## Fermi velocity and lattice parameter a of crystals of the NiAs type

Listed here are 12 crystals of the NiAs type together with their Fermi velocity and lattice parameter a. The values come from PBEsol calculations run in Quantum ESPRESSO. The mean atomic mass is not a result of the calculations. It follows directly from the formula.

| crystal | mean Fermi velocity (×10⁵ m/s) | mean atomic mass (u) | a (Å) |
|---|---|---|---|
| MoSb | 3.91 | 108.86 | 4.30 |
| MnN | 2.19 | 34.47 | 2.74 |
| SbS | 9.03 | 76.91 | 3.55 |
| FeAs | 3.25 | 65.38 | 3.60 |
| CrGe | 1.78 | 62.31 | 2.90 |
| CrP | 3.55 | 41.48 | 3.04 |
| GaAs | 8.81 | 72.32 | 3.71 |
| NiBi | 6.27 | 133.84 | 4.12 |
| CoBi | 3.95 | 133.96 | 3.99 |
| FeO | 1.74 | 35.92 | 2.84 |
| InSb | 8.87 | 118.29 | 4.18 |
| AgPt | 8.51 | 151.48 | 2.77 |

Among these crystals, SbS has the highest Fermi velocity (9.03 ×10⁵ m/s) and FeO the lowest (1.74 ×10⁵ m/s). In most cases, a crystal whose Fermi velocity is higher also has a higher mean atomic mass. The trend does not hold for SbS and CoBi. Although SbS has a higher Fermi velocity (9.03 ×10⁵ m/s versus 3.95 ×10⁵ m/s), its mean atomic mass is lower, at 76.91 u compared with 133.96 u. The mean Fermi velocity is 7.27 ×10⁵ m/s among the 3 crystals that contain antimony and 4.45 ×10⁵ m/s among those that do not.